## Crystals of two elements: net spin moment per atom, density of states near the Fermi level, mean nearest-neighbour distance and formation energy

The table lists the net spin moment per atom, density of states near the Fermi level, mean nearest-neighbour distance and formation energy of 7 crystals of two elements, calculated with PBEsol in Quantum ESPRESSO.

| crystal | structure | net moment per atom (μB) | DOS within 0.2 eV of the Fermi level (states/eV per atom) | mean nearest-neighbour distance (Å) | formation energy (eV/atom) |
|---|---|---|---|---|---|
| Mn3As | Pm-3n | 0.86 | 1.509 | 2.3096 | -0.0052 |
| Co3As | Pm-3n | 1.06 | 1.489 | 2.3103 | 0.0976 |
| Co2Ni | Cm | 1.34 | 0.913 | 2.4352 | -0.0055 |
| FeNi3 | P4/mmm | 1.10 | 1.195 | 2.4600 | -0.0313 |
| FePt | R-3m | 1.59 | 0.759 | 2.6587 | -0.1095 |
| FeW3 | Fm-3m | 0.48 | 0.604 | 2.6659 | 0.1676 |
| TiHg | P4/nmm | 0.13 | 1.032 | 2.8274 | -0.0955 |

The highest density of states near the Fermi level in the table belongs to Mn3As, at 1.509 states/eV per atom. The lowest density of states near the Fermi level belongs to FeW3, at 0.604 states/eV per atom. As a rule, though with exceptions, the crystals with a higher density of states near the Fermi level have a smaller mean nearest-neighbour distance.

The tendency does not hold for TiHg and FePt. Although TiHg has the higher density of states near the Fermi level, 1.032 states/eV per atom compared with 0.759 states/eV per atom, its mean nearest-neighbour distance of 2.8274 Å is larger than the 2.6587 Å of FePt. Crystals that contain iron, 3 in number, average a density of states near the Fermi level of 0.853 states/eV per atom. The rest average 1.236 states/eV per atom.